Calculated values of maximum shift of a host atom and defect formation energy for oxygen interstitials

For 13 oxygen interstitials, the following table gives the maximum shift of a host atom and defect formation energy. These values come from calculations with SevenNet-0, carried out in SevenNet.

```
crystal     crystal structure                                                                      defect  max. shift of a host atom (Å)  defect formation energy (eV)
Al2In3P5                  R3m                                            O interstitial, cell of 31 atoms                          0.520                          −1.8
Rh2O3                    R-3c                                            O interstitial, cell of 41 atoms                          0.685                           3.1
Hf3TaNb2C6              P-3m1                                            O interstitial, cell of 37 atoms                          0.353                          −0.3
Pt                        fcc                                            O interstitial, cell of 28 atoms                          0.238                           0.8
ScAl3C3              P6_3/mmc                                            O interstitial, cell of 43 atoms                          0.303                           0.4
Ba2TiPbO6                P4mm                                            O interstitial, cell of 31 atoms                          0.827                           0.8
PdPtSi                  I-4m2     O interstitial, +3% biaxial strain in the (001) plane, cell of 25 atoms                          0.197                           0.4
SnP                 rock salt                                            O interstitial, cell of 33 atoms                          0.559                          −1.1
Si                    diamond                                            O interstitial, cell of 33 atoms                          0.361                          −2.4
ScGaN2                   P3m1                                            O interstitial, cell of 37 atoms                          0.559                          −0.3
Hf2IrRe               Heusler                                            O interstitial, cell of 33 atoms                          0.344                          −0.3
SiC                    P6_3mc  O interstitial, +4.5% biaxial strain in the (0001) plane, cell of 33 atoms                          0.472                          −0.1
ScInSiGeO7                 P1                                            O interstitial, cell of 34 atoms                          0.966                           1.6
```

The maximum shift of a host atom ranges from 0.197 Å for the O interstitial in PdPtSi up to 0.966 Å for the O interstitial in ScInSiGeO7, so these two crystals mark the smallest and the largest maximum shift of a host atom in the table. No clear trend emerges when the defect formation energy is set against the maximum shift of a host atom for the crystals listed here. The 3 crystals that contain oxygen have a mean maximum shift of a host atom of 0.826 Å, compared with 0.391 Å for the remaining ones. These are neutral defects, and their energies are stated for the exchange of atoms with the pure elements.